## Aluminium-doped crystals: substitution energy and maximum gap near the Fermi level

The table lists the substitution energy and maximum gap near the Fermi level of 12 aluminium-doped crystals, all calculated with rev-vdW-DF2 in VASP.

```
crystal    crystal structure                                                                defect  substitution energy (eV)  max. gap near the Fermi level (eV)
CdH2O2                 P-3m1    Al-doped, +1% biaxial strain in the (0001) plane, cell of 30 atoms                     -3.07                                 1.2
PbO                   P4/nmm                                            Al-doped, cell of 32 atoms                     -1.94                                 1.6
ZrSnSe3S                P3m1                                            Al-doped, cell of 24 atoms                     -0.66                                 0.2
Sn2SeS3                 P3m1                                            Al-doped, cell of 24 atoms                     -0.68                                 0.4
MoTeSe                 P-6m2                                            Al-doped, cell of 24 atoms                      2.20                                 0.6
Ge2As2Te5              P-3m1                                            Al-doped, cell of 36 atoms                     -0.35                                 0.3
HfSnS4                 P-3m1                                            Al-doped, cell of 24 atoms                      3.15                                 0.7
WMoS4                  P-6m2  Al-doped, +1.6% biaxial strain in the (0001) plane, cell of 24 atoms                      2.71                                 0.3
GeBi2Te4                R-3m                                            Al-doped, cell of 28 atoms                     -0.18                                 0.3
GeSiC2                 P-6m2                                            Al-doped, cell of 36 atoms                      0.18                                 1.1
Ge2SeS                Pmn2_1                                            Al-doped, cell of 32 atoms                     -0.11                                 0.6
SnCl2                   Pnma                                            Al-doped, cell of 24 atoms                      0.08                                 1.7
```

Al-doped SnCl2 reaches the largest maximum gap near the Fermi level in the table (1.7 eV), while Al-doped ZrSnSe3S has the smallest (0.2 eV). In these data, the maximum gap near the Fermi level does not follow the substitution energy in any clear way. Among the 5 crystals that contain sulfur, the maximum gap near the Fermi level averages 0.4 eV. Outside this group the average is 1.0 eV. The defects are neutral, and their energies are for atoms exchanged with the pure elements.